The effective electron mass and band gap of 8 crystals of space group I-4m2 are listed below. They were computed with GPAW, using GLLB-SC. These calculations start from structures relaxed with PBE. The mean atomic mass is not a result of the calculations. It follows from the formula.

| crystal | electron mass (mₑ) | band gap (eV) | mean atomic mass (u) |
|---|---|---|---|
| AlIn2N3 | 0.124 | 1.20 | 50 |
| ZnCd2Se3 | 0.096 | 1.42 | 88 |
| Sc2GeS4 | 0.495 | 0.99 | 42 |
| AlIn2P3 | 0.137 | 2.21 | 58 |
| AlIn2As3 | 0.039 | 0.66 | 80 |
| Si2Ge3Sn | 0.066 | 0.46 | 65 |
| CsRbSnBr2Cl4 | 0.667 | 3.98 | 71 |
| MgZn2SeS2 | 0.206 | 3.37 | 50 |

Most crystals with a larger band gap also have a larger effective electron mass. The rule is not strict. ZnCd2Se3 and Sc2GeS4 go against this tendency. The band gap of ZnCd2Se3 is larger, 1.42 eV against 0.99 eV. Yet its effective electron mass is smaller, 0.096 mₑ against 0.495 mₑ.